For this exercise we took 17 crystals of four elements and calculated their longitudinal speed of sound, transverse speed of sound and minimum optical phonon frequency with MACE-MPA-0, using MACE. The results are in the table.

| crystal | structure | longitudinal speed of sound (km/s) | transverse speed of sound (km/s) | min. optical phonon at Γ (cm⁻¹) |
|---|---|---|---|---|
| KHf2BiO6 | P4/mmm | 5.532 | 2.797 | −160 |
| SrCaZr2O6 | Cmmm | 7.404 | 4.230 | −116 |
| Ge4Te2SeS | P2/m | 4.200 | 2.402 | −97 |
| Ag6SbPTe6 | R3m | 2.376 | 0.995 | 13 |
| Zn2Cd4Se5S | P3m1 | 3.650 | 1.794 | 22 |
| In4SbAs2P | Pm | 3.823 | 1.935 | 39 |
| Zr2HfTa5Si4 | Cmm2 | 5.290 | 2.916 | 62 |
| LuYSi2O7 | C2/m | 6.741 | 3.568 | 62 |
| Zr3Nb2Cr3N8 | Pm | 7.013 | 3.646 | 63 |
| Al2NiCuRu2 | P4mm | 6.116 | 3.315 | 66 |
| Nb4MoCN4 | P3m1 | 8.166 | 4.069 | 77 |
| Hf2V2WC5 | R-3m | 7.091 | 4.012 | 79 |
| AlInCu2O4 | C2/m | 6.111 | 3.036 | 81 |
| CoNiRu2Si8 | C2/m | 6.684 | 2.991 | 86 |
| MnCo3Pd2Pt2 | Pmmm | 4.714 | 2.526 | 87 |
| Mn2Ni4PdPt | Pmmm | 5.307 | 2.868 | 104 |
| TiCuRuW | P4mm | 5.095 | 2.460 | 118 |

Of all the crystals, Nb4MoCN4 had the highest longitudinal speed of sound (8.166 km/s), while Ag6SbPTe6 had the lowest (2.376 km/s). Next we compared the longitudinal speed of sound with the transverse speed of sound. Crystals with a higher longitudinal speed of sound mostly had a higher transverse speed of sound as well, though not in every case. The trend did not hold for every pair. KHf2BiO6 had the higher longitudinal speed of sound (5.532 km/s against 5.290 km/s), yet its transverse speed of sound (2.797 km/s) was lower than that of Zr2HfTa5Si4 (2.916 km/s).

The table showed phonon frequencies, and a few of them were negative. A negative value here was the usual way to write an imaginary frequency, and it meant that this form of the structure was not stable.